The table below lists band gap, density and maximum zone-centre phonon frequency without LO shift for 13 crystals that contain iodine. All values were calculated with PBEsol in VASP.

```
crystal        structure  band gap (eV)  density (g/cm³)  max. phonon at Γ, no LO shift (cm⁻¹)
Cs2SnI3Br3          Fmm2            0.3             4.70                                 195.7
CaIF              P4/nmm            4.0             4.34                                 330.5
LiCuIBr             P3m1            1.7             4.46                                 304.1
BaIBr       half-Heusler            4.0             4.57                                  94.7
CsRbGeI6           F-43m            0.0             4.92                                 159.8
K4HI3             P4/mmm            3.1             2.81                                 494.8
BaSrPI               R3m            1.3             4.38                                 216.5
CaI2              rutile            3.2             3.95                                 190.1
Na6ICl5             Cmmm            4.5             2.55                                 247.7
Sn2SbI             P-6m2            0.0             6.17                                 140.7
RbCdI3            P6_3mc            1.8             4.73                                 146.0
LuBi2IO4          P4/mmm            1.4             9.18                                 527.4
Na3LiI4            P-43m            3.8             2.98                                 273.9
```

Crystals with a higher density mostly have a smaller band gap. It is a tendency, not a strict rule. Against this, BaIBr has a higher density than K4HI3 (4.57 g/cm³ against 2.81 g/cm³). Its band gap, 4.0 eV, is larger than that of K4HI3, 3.1 eV. The density hardly differs between CaIF and BaSrPI (4.34 g/cm³ and 4.38 g/cm³). The band gap does: 4.0 eV for CaIF, 1.3 eV for BaSrPI. With PBEsol, calculated band gaps usually come out smaller than measured ones.